# Computed values of substitution energy and distance to the site's neighbours for point defects in crystals that contain sulfur

This table records the substitution energy and distance to the site's neighbours calculated for 11 point defects in crystals that contain sulfur. UPET 0.3.1 was used with PET-MAD-S 1.6 throughout.

| crystal | crystal structure | defect | substitution energy (eV) | mean distance to neighbours (Å) |
|---|---|---|---|---|
| SnPbTeS | R3m | Ga-doped, cell of 28 atoms | 0.663 | 3.194 |
| Pb3TeSeS | P3m1 | Sb-doped, cell of 24 atoms | 1.157 | 3.147 |
| CaPbS2 | R-3m | Se-doped, cell of 28 atoms | 0.228 | 2.988 |
| NbW2S6 | – | Bi-doped, sheet, cell of 45 atoms | 2.244 | 2.925 |
| Sn2Pb3Se3S2 | Cm | Bi-doped, cell of 30 atoms | 0.860 | 2.920 |
| Li2Mg3As2S | P4/mmm | Br-doped, cell of 32 atoms | 0.728 | 2.813 |
| TiSn3S8 | R-3m | Nb-doped, cell of 48 atoms | −1.995 | 2.479 |
| ZnCd2Hg3Te3S3 | Cm | Se-doped, cell of 36 atoms | −0.102 | 2.445 |
| Cd3HgS4 | P-43m | Ga-doped, cell of 32 atoms | −1.177 | 2.328 |
| BaS2 | C2/c | Se-doped, cell of 24 atoms | 0.211 | 2.258 |
| Ag3AsS4 | P-43m | Si-doped, cell of 32 atoms | −2.104 | 2.139 |

The substitution energy tended to follow the distance to the site's neighbours. Crystals whose distance to the site's neighbours was larger generally showed a higher substitution energy. Ga-doped SnPbTeS and Bi-doped NbW2S6 went against this. With a distance to the site's neighbours of 3.194 Å, Ga-doped SnPbTeS exceeded Bi-doped NbW2S6, at 2.925 Å, yet the substitution energy of Ga-doped SnPbTeS was 0.663 eV and thus lower than the 2.244 eV of Bi-doped NbW2S6. Nb-doped TiSn3S8 and Se-doped ZnCd2Hg3Te3S3 had nearly the same distance to the site's neighbours, 2.479 Å and 2.445 Å, but clearly different substitution energies, −1.995 eV and −0.102 eV. The substitution energy ranged from −2.104 eV for Si-doped Ag3AsS4 to 2.244 eV for Bi-doped NbW2S6.